For 13 point defects in crystals that contain oxygen I have put together the change in volume per atom and distance to the site's neighbours below. None of these numbers are measured. They come from PET-OMat-S calculations run in UPET 0.3.1.

| crystal | crystal structure | defect | change in volume (%) | mean distance to neighbours (Å) |
|---|---|---|---|---|
| Cu2O | Pn-3m | 6.25% Be | -2.661 | 1.5230 |
| GaInO3 | P6_3/mmc | Ge-doped, cell of 30 atoms | 0.644 | 1.8988 |
| ZrHfSi2O8 | P-4m2 | 6.25% N | 0.231 | 1.9117 |
| MgAlInO4 | R3m | Fe-doped, cell of 28 atoms | 0.813 | 2.0376 |
| WO3 | P6/mmm | 16.7% Hf | 3.389 | 2.0462 |
| Li2O | R-3m | 25% N, +2% biaxial strain in the (111) plane | 2.298 | 2.0472 |
| Li2PdO2 | Immm | 10% N | 0.745 | 2.0507 |
| Ta2O5 | Cmmm | 25% Zr | 3.738 | 2.0991 |
| ZnCdO2 | P3m1 | 25% N, −2.4% biaxial strain in the (0001) plane | 0.908 | 2.1386 |
| RuO2 | rutile | 6.25% Cl | 4.244 | 2.2339 |
| BaZrO3 | I4/mcm | Bi-doped, cell of 40 atoms | 1.723 | 2.2366 |
| SnO2 | rutile | 6.25% Na | 1.594 | 2.2530 |
| AlCuO2 | P6_3/mmc | 25% Pb | 12.680 | 2.3427 |

The change in volume per atom is largest for AlCuO2 with 25% Pb (12.680 %) and smallest for Cu2O with 6.25% Be (-2.661 %). As a rough guide, the crystals whose distance to the site's neighbours is larger are mostly also the ones whose change in volume per atom is larger. The tendency does not hold for ZnCdO2 with 25% N and WO3 with 16.7% Hf. Although ZnCdO2 with 25% N has a larger distance to the site's neighbours (2.1386 Å against 2.0462 Å), its change in volume per atom (0.908 %) is smaller than that of WO3 with 16.7% Hf (3.389 %).